For 10 films that contain indium, the table gives the surface energy and density of states near the Fermi level as calculated with r2SCAN in VASP.

```
crystal            crystal structure    film  surface energy (J/m²)  DOS within 0.2 eV of the Fermi level (states/eV per atom)
Nb8In(110)                    I4/mmm  20.8 Å                   2.57                                                        1.1
Cr2In(101)                    I4/mmm   8.6 Å                   1.76                                                        0.7
ScInAu2(110)                 Heusler   9.5 Å                   1.04                                                        0.6
Li2InNi(110)                   F-43m   6.5 Å                   0.97                                                        0.5
ScIn3C3(11-20)                 P-6m2   3.8 Å                   0.44                                                        0.5
Ta4InTe4Se4(001)               F-43m  16.5 Å                   0.18                                                        0.4
Al2GaInTe3Se(010)               Immm  11.7 Å                   0.23                                                        0.4
GaInTe2(11-20)                  R-3m   8.5 Å                   0.18                                                        0.4
GaIn2Te2Se(11-20)               P3m1   6.3 Å                   0.29                                                        0.2
InN(001)                   rock salt  11.6 Å                   0.99                                                        0.1
```

Where the surface energy is higher, the density of states near the Fermi level tends to be higher too. InN(001) and Ta4InTe4Se4(001) break the tendency. The surface energy is higher for InN(001) (0.99 J/m², against 0.18 J/m²), while the density of states near the Fermi level is lower for InN(001) (0.1 states/eV per atom, against 0.4 states/eV per atom). Another exception appears when we compare GaIn2Te2Se(11-20) with GaInTe2(11-20). Although GaIn2Te2Se(11-20) shows the higher surface energy (0.29 J/m² against 0.18 J/m² for GaInTe2(11-20)), its density of states near the Fermi level is lower, with 0.2 states/eV per atom against 0.4 states/eV per atom. If we take the 4 crystals that contain tellurium, their surface energy averages 0.22 J/m². The rest average 1.29 J/m².